We calculated the mean nearest-neighbour distance and band gap of 12 crystals of space group R3m with PBE+D3(BJ) in VASP 6.6.1. The results are collected in the table below. The mean atomic mass in the table is not a result of the calculations. It follows directly from the chemical formula.

```
crystal     mean nearest-neighbour distance (Å)  band gap (eV)  mean atomic mass (u)
NaHS                                     1.7495            3.4                 18.69
RbLiBr2O8                                1.7735            2.5                 31.68
TaNbMo2O11                               1.8120            2.4                 42.78
ZnGeO3                                   1.9319            0.0                 37.20
Al2PBr                                   2.4856            0.7                 41.21
NbWTe2S2                                 2.5462            0.0                 99.34
NbSe2                                    2.5933            0.0                 83.62
Hg2AsI                                   2.6976            0.0                150.75
Y3InSe3S3                                2.7086            1.4                 71.46
InSbSe3                                  2.7688            0.4                 94.70
InSbTe2S                                 2.8558            0.0                104.77
Bi4Te3S3                                 2.9531            0.3                131.49
```

When the crystals are compared by band gap, those with a larger band gap mostly have a lower mean atomic mass. Compare InSbSe3 and ZnGeO3. InSbSe3 has the larger band gap, 0.4 eV against 0.0 eV. Its mean atomic mass, however, is higher: 94.70 u against 37.20 u. If we take the 3 crystals that contain tellurium, their average band gap is 0.1 eV. The remaining crystals average 1.2 eV.